This table collects 7 crystals that contain aluminium. Their density and volume per atom were calculated with VASP 6.6.1 at the BEEF-vdW level. The mean atomic mass is not a calculated result. It follows directly from the formula.

```
crystal              density (g/cm³)  mean atomic mass (u)  volume per atom (Å³)
ScAl2Ag3O6 (C2/m)               5.78                    43                  12.4
NbAl5Co4 (P4/mmm)               6.08                    46                  12.7
YAl2Ni (P4/mmm)                 4.64                    50                  18.0
Al4Co2AgRu (I4/mmm)             6.80                    54                  13.3
Al4Cu2AsPSe4 (C222)             4.03                    55                  22.5
YAl (CsCl type)                 4.13                    58                  23.3
Al5Sb2As3 (Imm2)                3.81                    60                  26.3
```

- Among the crystals in the table, Al4Co2AgRu has the highest density at 6.80 g/cm³, and Al5Sb2As3 has the lowest at 3.81 g/cm³.
- There is a general trend in the table for the volume per atom to be smaller where the density is higher.
- The trend does not hold for Al4Co2AgRu and ScAl2Ag3O6. Al4Co2AgRu has a higher density than ScAl2Ag3O6 (6.80 g/cm³ and 5.78 g/cm³). Its volume per atom of 13.3 Å³ is still larger than the 12.4 Å³ of ScAl2Ag3O6.
- The density of Al4Co2AgRu is higher than that of ScAl2Ag3O6 even though its atoms take up more room. The reason is the mean atomic mass, which is 54 u for Al4Co2AgRu and 43 u for ScAl2Ag3O6.

Calculations of this kind do not show whether all of these crystals can actually be made, and some of them exist only on paper.